Fermi velocity and density of states near the Fermi level across crystals that contain gallium

PBEsol calculations in PySCF 2.15.1 gave the Fermi velocity and density of states near the Fermi level listed here for 12 crystals that contain gallium. The mean atomic mass follows from the formula alone and was not calculated.

```
crystal	mean atomic mass (u)	mean Fermi velocity (×10⁵ m/s)	DOS within 0.2 eV of the Fermi level (states/eV per atom)
Ga2PtRh (P4/mmm)	109.4	5.542	0.442
GaFe3 (Fm-3m)	59.3	2.628	0.873
CaGa2 (P6/mmm)	59.8	7.114	0.437
GaFe3 (Cu3Au type)	59.3	2.841	0.425
SrGa2 (P6/mmm)	75.7	5.757	0.431
HfGaPd2 (Heusler)	115.3	4.506	0.565
Li3Ga (Fm-3m)	22.6	8.305	0.386
ErGa2 (P6/mmm)	102.2	1.142	2.475
GaNi3 (Fm-3m)	61.5	3.025	0.795
GaAgC (half-Heusler)	63.2	6.438	0.178
ScGa3 (Cu3Au type)	63.5	7.004	0.406
GaCo (CsCl type)	64.3	2.618	0.603
```

A higher density of states near the Fermi level tends to go with a lower Fermi velocity. Ga2PtRh goes against this: its density of states near the Fermi level is higher than that of GaFe3 (Cu3Au type) (0.442 states/eV per atom against 0.425 states/eV per atom), yet its Fermi velocity is higher (5.542 ×10⁵ m/s against 2.841 ×10⁵ m/s).